Computed mean nearest-neighbour distance, ionisation energy, electron affinity and surface energy for a set of films with (11-20) faces

Each row gives the calculated mean nearest-neighbour distance, ionisation energy, electron affinity and surface energy for one of 10 films with (11-20) faces. The calculations used r2SCAN, run in the unnamed plane-wave code.

```
crystal          crystal structure    film  mean nearest-neighbour distance (Å)  ionisation energy (eV)  electron affinity (eV)  surface energy (J/m²)
AlInP2(11-20)                 P3m1   6.0 Å                                2.384                    5.80                   4.338                  0.800
GaHgSbTe(11-20)                R3m   4.4 Å                                2.640                    5.25                   3.843                  0.246
Y3In2N5(11-20)                R-3m   5.2 Å                                2.190                    3.48                   3.190                  2.290
LiNbO2(11-20)             P6_3/mmc   7.2 Å                                1.983                    3.03                   2.482                  2.406
GaInN2(11-20)                 R-3m   9.4 Å                                2.023                    4.81                   4.763                  1.582
Al2SbP(11-20)                 P3m1   6.1 Å                                2.413                    5.34                   4.500                  0.654
MgSe(11-20)               wurtzite   6.3 Å                                2.515                    6.29                   2.886                  0.534
AlGaAsN(11-20)                P3m1  10.8 Å                                2.009                    4.84                   4.626                 -0.025
CaCuP(11-20)              P6_3/mmc   6.0 Å                                2.446                    4.21                   3.417                  1.276
Ca2BrCl3(11-20)              P-6m2   7.1 Å                                2.659                    6.58                   1.759                  0.145
```

A higher ionisation energy generally goes with a larger mean nearest-neighbour distance. The trend does not hold for AlInP2(11-20) against GaHgSbTe(11-20). Although AlInP2(11-20) has a higher ionisation energy, 5.80 eV compared with 5.25 eV, its mean nearest-neighbour distance of 2.384 Å is smaller than the 2.640 Å of GaHgSbTe(11-20). Of all entries, Ca2BrCl3(11-20) has the largest mean nearest-neighbour distance, at 2.659 Å. LiNbO2(11-20) has the smallest, at 1.983 Å.